Calculated elastic constant C11 and elastic constant C33 of crystals that contain indium

PBEsol calculations in the unnamed code gave the elastic constant C11 and elastic constant C33 listed here for 14 crystals that contain indium.

```
crystal             C11 (GPa)  C33 (GPa)
Ca6InAg (P-6m2)         32.04      48.31
RbInS2 (I4/mcm)         45.40      91.95
LiIn2BiSe2 (I-4m2)      63.21      31.55
GaInAg2Se4 (I-4)        71.71      67.83
BaIn2AuGe (I4mm)        76.65      91.18
ScInW2O8 (P-3m1)        90.16      37.29
In5Sb2P3 (I-4m2)        95.26      77.12
GaIn3As2N2 (P-4m2)     109.79     113.54
AlGaIn2Se6 (R3)        111.14     106.91
In6AsP5 (P3m1)         113.67     121.10
In2AuP3 (P3m1)         115.79     100.90
In2AsN (P-4m2)         135.42      93.70
InNi2Cu (P4/mmm)       231.58     214.99
Ga2InN3 (I-4m2)        304.51     236.06
```

At the extremes of elastic constant C11 stand Ga2InN3 with 304.51 GPa and Ca6InAg with 32.04 GPa. The elastic constant C33 mostly rises with the elastic constant C11: a higher elastic constant C11 tends to come with a higher elastic constant C33.

ScInW2O8 goes against this: its elastic constant C11 is higher than that of RbInS2 (90.16 GPa against 45.40 GPa), yet its elastic constant C33 is lower (37.29 GPa against 91.95 GPa). In2AsN and GaIn3As2N2 form one more exception, as In2AsN has the higher elastic constant C11 of the two (135.42 GPa and 109.79 GPa) but a lower elastic constant C33 (93.70 GPa and 113.54 GPa).